**Computed formation energy, density of states near the Fermi level and lattice parameter a across crystals of space group P4mm that contain rhodium**

For each of 6 crystals of space group P4mm that contain rhodium, the table gives the formation energy, density of states near the Fermi level and lattice parameter a as calculated with PBE in CP2K.

| crystal | formation energy (eV/atom) | DOS within 0.2 eV of the Fermi level (states/eV per atom) | a (Å) |
|---|---|---|---|
| Al2CuRh | -0.49 | 0.436 | 3.27 |
| Al3NiRhIr | -0.86 | 0.442 | 2.99 |
| HfAlCoRh | -0.71 | 0.563 | 3.14 |
| TiAlCoRh | -0.72 | 0.653 | 3.04 |
| TaAlCoRh | -0.58 | 0.665 | 2.86 |
| NbAlCoRh | -0.55 | 0.678 | 2.85 |

The formation energy does not follow the lattice parameter a in any clear way here.